For 17 crystals of three elements we computed the elastic constant C12, elastic constant C33, elastic constant C11 and Young's modulus with PET-OMat-S+D3(BJ) in UPET 0.3.1, and the results are collected in the table.

```
crystal    structure  C12 (GPa)  C33 (GPa)  C11 (GPa)  Young's modulus (GPa)
MgCd2Te3       I-4m2         24      44.98         57                  29.92
HgSnS3           R-3         54      46.05        113                  39.74
GaInSe2        P-6m2         23      39.92         78                  41.10
Hg7Se2S5         R3m         42      85.06         79                  41.53
Ga4Se3S         P3m1         27      40.22         95                  47.28
InAlSb2         P3m1         32      85.48         77                  53.11
InAlSb2        P-4m2         21      62.61         80                  55.88
NaBeBi      P6_3/mmc         42      57.38        132                  68.09
AlIn3S6           R3         72     117.73        134                  76.62
Ga3InAs4       P-4m2         27      93.83        113                  83.90
Mo4Te3Se5       P3m1         46      55.34        158                  84.67
Hf2CN4         P-3m1        177     338.28        238                  91.37
Al4AsP3        P-4m2         35     123.22        153                 113.07
Al4GaP5          R3m         55     170.45        160                 122.15
CaMg2S3        P-3m1         44     141.87        137                 122.89
Ge3Sn3N8         P-6         58     268.48        132                 126.67
Al6TeO12         R-3        133     329.27        374                 292.07
```

The elastic constant C33 spans the range from 39.92 GPa for GaInSe2 to 338.28 GPa for Hf2CN4. The elastic constant C33 and the Young's modulus broadly move together here. Where the elastic constant C33 is higher, the Young's modulus is mostly higher too. Compare InAlSb2 (P3m1) with Mo4Te3Se5. Although InAlSb2 (P3m1) has a higher elastic constant C33 (85.48 GPa versus 55.34 GPa), its Young's modulus is lower (53.11 GPa versus 84.67 GPa). The mean elastic constant C33 is 55.14 GPa among the 4 crystals that contain selenium and 144.59 GPa among the rest.